### Worked example: minimum direct gap and effective electron mass of crystals of three elements

For this exercise we take 8 crystals of three elements and tabulate their minimum direct gap and effective electron mass, values that were calculated with r2SCAN using GPAW. The crystal structures used here had been relaxed beforehand with another method, PBE. The mean atomic mass in the table is not a result of the calculations but follows directly from the formula.

```
crystal  structure  mean atomic mass (u)  minimum direct gap (eV)  electron mass (mₑ)
GaInN2          Cm                 53.14                     0.70               0.082
CsInI2       P-3m1                125.38                     2.88               0.421
Si2GeO6         C2                 24.98                     5.48               0.535
LiGaF4        R-3m                 25.44                     5.35               0.602
BaB2C6        Amm2                 25.67                     0.77               0.621
SiCO4        F-43m                 17.35                     6.32               0.641
HfSiO4       F-43m                 45.10                     5.36               0.643
Rb2PtS2       Immm                 86.03                     2.05               0.748
```

If we order the crystals by minimum direct gap, the mean atomic mass mostly decreases along the list, so a larger minimum direct gap tends to come with a lower mean atomic mass. A case that runs against it is CsInI2, whose minimum direct gap of 2.88 eV exceeds the 0.70 eV of GaInN2, while its mean atomic mass of 125.38 u is higher than the value for GaInN2, 53.14 u.

Of all the crystals in the table, SiCO4 has the largest minimum direct gap, 6.32 eV, and GaInN2 the smallest, 0.70 eV. Averaging the minimum direct gap over the 3 crystals that contain oxygen gives 5.72 eV, compared with 2.35 eV for the rest.